We look at 18 crystals with the zinc-blende structure. The table gives their lattice parameter a and transverse speed of sound. The values were calculated in MACE with MACE-MPA-0.

| crystal | a (Å) | transverse speed of sound (km/s) |
|---|---|---|
| ZnTe | 6.2051 | 2.0 |
| GePb | 6.3594 | 1.2 |
| HgTe | 6.6685 | 1.4 |
| GeSn | 6.1077 | 1.9 |
| CuCl | 5.4317 | 1.5 |
| CuI | 6.0846 | 1.6 |
| BSb | 5.3013 | 3.2 |
| AlAs | 5.7185 | 3.1 |
| InAs | 6.1954 | 2.0 |
| CdS | 5.9479 | 1.8 |
| ZnS | 5.4477 | 2.8 |
| BAs | 4.8062 | 3.9 |
| SiC | 4.3865 | 7.1 |
| AlSb | 6.2085 | 2.5 |
| ZrC | 5.0738 | 3.1 |
| HgS | 6.0101 | 1.5 |
| InSb | 6.6114 | 1.8 |
| AlP | 5.4893 | 4.4 |

Crystals with a higher transverse speed of sound mostly have a smaller lattice parameter a. Not every pair follows the trend. Take AlSb and CuCl, with a transverse speed of sound of 2.5 km/s and 1.5 km/s. The lattice parameter a values are 6.2085 Å and 5.4317 Å. So the lattice parameter a of AlSb is larger, against the trend. Going down the group in AlP 4.4 km/s, AlAs 3.1 km/s, AlSb 2.5 km/s, the transverse speed of sound falls step by step. The transverse speed of sound ranges from 1.2 km/s for GePb to 7.1 km/s for SiC.